Computed volume per atom, formation energy and Young's modulus for crystals of space group Cm that contain sulfur

We calculated the volume per atom, formation energy and Young's modulus of 7 crystals of space group Cm that contain sulfur with r2SCAN+D3(BJ), using VASP, and the results are given below.

| crystal | volume per atom (Å³) | formation energy (eV/atom) | Young's modulus (GPa) |
|---|---|---|---|
| Ga2SeS | 23.245 | -0.67 | 42 |
| W3SeS5 | 18.426 | -0.92 | 102 |
| Ga3InS4 | 22.688 | -0.78 | 53 |
| W3Se5S | 20.176 | -0.67 | 91 |
| In2SeS | 25.405 | -0.69 | 46 |
| GaIn3S4 | 25.141 | -0.74 | 46 |
| WSeS | 19.296 | -0.80 | 95 |

Crystals with a larger volume per atom mostly had a lower Young's modulus. This did not hold for In2SeS and Ga2SeS. In2SeS had a larger volume per atom (25.405 Å³, against 23.245 Å³ for Ga2SeS), and yet its Young's modulus was higher: 46 GPa against 42 GPa. For the crystals that contain tungsten, 3 in all, the mean Young's modulus came to 96 GPa. The others averaged 47 GPa.